Below are SevenNet-l3i5 values of longitudinal speed of sound, transverse speed of sound, elastic constant C13 and mean nearest-neighbour distance for 13 crystals of space group P-62m, all calculated with SevenNet.

```
crystal      longitudinal speed of sound (km/s)  transverse speed of sound (km/s)  C13 (GPa)  mean nearest-neighbour distance (Å)
ZrFeP                                       6.7                              3.09      203.4                                 2.48
FeRhGe                                      5.1                              2.17      157.6                                 2.51
Zr3Al3PdIr2                                 4.6                              1.71      146.2                                 2.70
FeRhSi                                      5.4                              2.45      143.8                                 2.44
ZrNiP                                       5.9                              2.60      142.6                                 2.47
ZrCuP                                       5.4                              2.57      126.9                                 2.52
Ti3Co3Si2Ge                                 6.2                              3.27      122.3                                 2.41
Ti4P2C                                      7.5                              4.11      115.2                                 2.24
Zr6NiGe2                                    5.0                              2.29      102.8                                 2.77
ZrZnP                                       5.0                              2.01       97.0                                 2.61
Sc3TiO6                                     7.0                              3.29       83.3                                 1.97
Sc6GaTe2                                    4.7                              2.24       53.5                                 2.91
Mg6Si2B                                     6.6                              3.48       44.7                                 2.61
```

- Across the table, a larger mean nearest-neighbour distance generally occurs with a lower longitudinal speed of sound.
- Exceptions exist. One is Mg6Si2B, whose mean nearest-neighbour distance of 2.61 Å is larger than the 2.44 Å of FeRhSi, while its longitudinal speed of sound of 6.6 km/s is higher than the 5.4 km/s of FeRhSi.
- ZrFeP and FeRhGe have nearly the same mean nearest-neighbour distance, 2.48 Å and 2.51 Å, but their longitudinal speed of sound differs clearly, 6.7 km/s against 5.1 km/s.
- Sc3TiO6 sits at the bottom of the mean nearest-neighbour distance range with 1.97 Å, and Sc6GaTe2 at the top with 2.91 Å.